**Computed maximum atomic spin moment, formation energy and volume per atom of crystals that contain molybdenum**

We report the maximum atomic spin moment, formation energy and volume per atom of 13 crystals that contain molybdenum. All values were obtained from r2SCAN calculations performed with VASP.

```
crystal              max. spin moment of an atom (μB)  formation energy (eV/atom)  volume per atom (Å³)
NbIr2MoSi2 (Pmn2_1)                              0.80                      -0.753                14.533
Co6WMo (P-6m2)                                   0.81                       0.093                11.364
MoPO5 (P4/n)                                     0.87                      -2.285                11.647
V2WMoO10 (P-4)                                   0.98                      -2.379                13.323
BaWMoO6 (P312)                                   1.57                      -2.504                15.488
CoIrMo2 (P3m1)                                   1.63                       0.131                14.292
CoRu4Mo3 (C2)                                    1.65                       0.140                14.287
V3MoSe8 (C2/m)                                   1.74                      -0.705                19.980
Sr2WMoO6 (Fm-3m)                                 1.88                      -2.666                12.908
Co3Mo (P-6m2)                                    1.89                       0.242                12.096
Ti2NbMoO8 (C222)                                 2.19                      -2.877                12.321
Hf2NbMoO8 (C222)                                 2.40                      -3.142                13.561
Ag4Mo (I4/m)                                     2.70                       0.478                17.449
```

- The maximum atomic spin moment ranges from 0.80 μB for NbIr2MoSi2 to 2.70 μB for Ag4Mo.
- The volume per atom and the maximum atomic spin moment do not appear to be correlated in any systematic way for these crystals.
- The comparison of NbIr2MoSi2 with CoIrMo2 is instructive: the volume per atom is practically equal (14.533 Å³ versus 14.292 Å³), while the maximum atomic spin moment differs clearly (0.80 μB versus 1.63 μB).